# Calculated density, effective electron mass and band gap of crystals that contain indium

We look at 12 crystals that contain indium. The table gives their density, effective electron mass and band gap. The values were calculated in the unnamed plane-wave code with r2SCAN.

| crystal | density (g/cm³) | electron mass (mₑ) | band gap (eV) |
|---|---|---|---|
| LiInTe2 (R3m) | 4.725 | 0.112 | 0.4 |
| Ga2In3N5 (Imm2) | 6.675 | 0.061 | 0.5 |
| YSc2In3N6 (Imm2) | 6.671 | 0.322 | 1.0 |
| InAlSb2 (I-42d) | 4.979 | 0.062 | 1.0 |
| AlGaInAs3 (C222_1) | 4.910 | 0.070 | 1.1 |
| ScInN2 (Imma) | 6.483 | 0.165 | 1.2 |
| LaInCu2O4 (C2/m) | 5.805 | 0.533 | 1.5 |
| InPO4 (Cmmm) | 5.832 | 0.267 | 1.8 |
| KIn2Cl3 (Immm) | 3.232 | 0.527 | 2.5 |
| NaInS2 (I-42d) | 3.163 | 0.302 | 2.5 |
| Al3InN4 (Pm-3m) | 5.450 | 0.358 | 2.7 |
| YAlIn2O6 (R3) | 6.225 | 0.330 | 3.2 |

Of all the crystals, Ga2In3N5 has the highest density. It is 6.675 g/cm³. At the other end stands NaInS2, with 3.163 g/cm³. Compare the density with the band gap. No clear pattern appears. Take the 4 crystals that contain nitrogen. Their density is 6.320 g/cm³ on average. The remaining crystals average 4.859 g/cm³.